## Table: distance to the site's neighbours, density of states near the Fermi level and change in volume per atom for tin-doped crystals that contain aluminium

Below are the distance to the site's neighbours, density of states near the Fermi level and change in volume per atom of 15 tin-doped crystals that contain aluminium. None of these numbers comes from experiment. They were all calculated in the unnamed plane-wave code at the PBEsol level.

| crystal | crystal structure | defect | mean distance to neighbours (Å) | DOS within 0.4 eV of the Fermi level (states/eV per atom) | change in volume (%) |
|---|---|---|---|---|---|
| Nb4Al3 | P6/mmm | Sn-doped, cell of 28 atoms | 2.8587 | 0.8 | 1.17 |
| MnAl2Si | P6_3/mmc | Sn-doped, cell of 32 atoms | 2.7448 | 0.4 | 1.52 |
| NbAl3 | I4/mmm | Sn-doped, cell of 36 atoms | 2.8696 | 0.2 | 1.28 |
| AlNi | CsCl type | Sn-doped, cell of 32 atoms | 2.6815 | 0.4 | 3.90 |
| Ti3AlC | Pm-3m | Sn-doped, cell of 35 atoms | 2.9697 | 0.7 | 0.53 |
| MnAl12 | Im-3 | Sn-doped, cell of 26 atoms | 2.8605 | 0.3 | 2.07 |
| AlPd | P2_13 | Sn-doped, cell of 32 atoms | 2.6783 | 0.2 | 1.64 |
| Al3Cu | C2/m | Sn-doped, cell of 36 atoms | 2.8924 | 0.3 | 1.84 |
| AlPt3 | Cu3Au type | Sn-doped, cell of 32 atoms | 2.8007 | 0.6 | 1.34 |
| TiAl3 | Cu3Au type | Sn-doped, cell of 32 atoms | 2.8618 | 0.6 | 1.53 |
| MnAlGe | P4/nmm | Sn-doped, cell of 24 atoms | 2.7118 | 0.5 | 2.16 |
| Ti5Al2C3 | R-3m | Sn-doped, cell of 40 atoms | 2.9771 | 0.3 | 0.56 |
| Al5Mo | P6_322 | Sn-doped, cell of 36 atoms | 2.8402 | 0.2 | 1.38 |
| Sc9Al3O2 | P-3m1 | Sn-doped, cell of 28 atoms | 3.1042 | 0.9 | 0.60 |
| Al3Cu2 | P-3m1 | Sn-doped, cell of 30 atoms | 2.6101 | 0.3 | 2.44 |

Start with the extremes. Sn-doped AlNi has the largest change in volume per atom in the table, at 3.90 %. Sn-doped Ti3AlC has the smallest, at 0.53 %. A rough rule holds in this set. A larger distance to the site's neighbours tends to come with a smaller change in volume per atom. Treat it as a tendency only. Not every pair follows the trend. For Sn-doped Al3Cu the distance to the site's neighbours is 2.8924 Å and the change in volume per atom is 1.84 %. For Sn-doped AlPt3 they are 2.8007 Å and 1.34 %. So Sn-doped Al3Cu has the larger distance to the site's neighbours, but its change in volume per atom is larger. Take Sn-doped AlNi and Sn-doped AlPd. By distance to the site's neighbours they are almost twins, at 2.6815 Å and 2.6783 Å. By change in volume per atom they differ clearly, at 3.90 % and 1.64 %. Split the table in two. The 3 crystals that contain titanium have a mean change in volume per atom of 0.87 %. The others have a mean of 1.78 %.